Films that contain potassium and their band gap, electron affinity and ionisation energy

For 9 films that contain potassium, the band gap, electron affinity and ionisation energy were obtained from PBE+D3(BJ) calculations carried out with VASP, and the results are collected in the following table. Before the calculations, the structures were relaxed with PBEsol.

| crystal | crystal structure | film | band gap (eV) | electron affinity (eV) | ionisation energy (eV) |
|---|---|---|---|---|---|
| KClO4(001) | Pnma | 7.3 Å | 5.6 | 1.879 | 7.5 |
| KCl(001) | rock salt | 12.5 Å | 5.1 | 1.169 | 6.2 |
| KF(110) | rock salt | 7.5 Å | 4.7 | 0.931 | 5.6 |
| CsKBr2(11-20) | P-3m1 | 7.1 Å | 3.8 | 1.564 | 5.4 |
| KHS(110) | P2_1/m | 9.5 Å | 3.2 | 1.364 | 4.6 |
| KNaLi2Te2(110) | Pmma | 7.0 Å | 1.8 | 2.639 | 4.4 |
| KAgSiO3(001) | C2/c | 10.0 Å | 2.2 | 1.729 | 3.9 |
| KC(100) | Immm | 7.0 Å | 2.8 | 1.046 | 3.8 |
| K2Be2AsP(11-20) | P-6m2 | 7.6 Å | 1.6 | 2.154 | 3.7 |

A higher ionisation energy is usually accompanied by a larger band gap in this table. An exception is KNaLi2Te2(110) compared with KC(100). Its ionisation energy is higher: 4.4 eV versus 3.8 eV. Its band gap is smaller: 1.8 eV versus 2.8 eV. The ionisation energy ranges from 3.7 eV for K2Be2AsP(11-20) to 7.5 eV for KClO4(001).